# Effective electron mass, refractive index and mean nearest-neighbour distance of crystals that contain phosphorus

The table below lists the effective electron mass, refractive index and mean nearest-neighbour distance of 9 crystals that contain phosphorus. All values were calculated with PBEsol using Quantum ESPRESSO.

| crystal | structure | electron mass (mₑ) | long-wavelength refractive index | mean nearest-neighbour distance (Å) |
|---|---|---|---|---|
| NaPF6 | Fm-3m | 0.668 | 1.29 | 1.712 |
| Al4As3P | P-4m2 | 0.302 | 3.03 | 2.427 |
| Al2InAsP2 | P3m1 | 0.342 | 3.10 | 2.427 |
| SiP2O7 | P6_3/m | 0.541 | 1.63 | 1.553 |
| AlGa3P4 | P-43m | 0.314 | 3.17 | 2.356 |
| NaLi2P | Heusler | 0.309 | 2.64 | 2.687 |
| B4PN3 | P-43m | 0.347 | 2.48 | 1.660 |
| Ca3PCl3 | Pm-3m | 0.422 | 2.16 | 2.809 |
| Ca3P2 | P-3m1 | 0.592 | 2.80 | 2.860 |

If we compare the refractive index with the effective electron mass, we see a general tendency for a higher refractive index to come with a smaller effective electron mass. The tendency is not without exceptions. Compare Al2InAsP2 with NaLi2P: the refractive index of Al2InAsP2, 3.10, is higher than the 2.64 of NaLi2P, and yet the effective electron mass of Al2InAsP2, 0.342 mₑ, is larger than that of NaLi2P, 0.309 mₑ.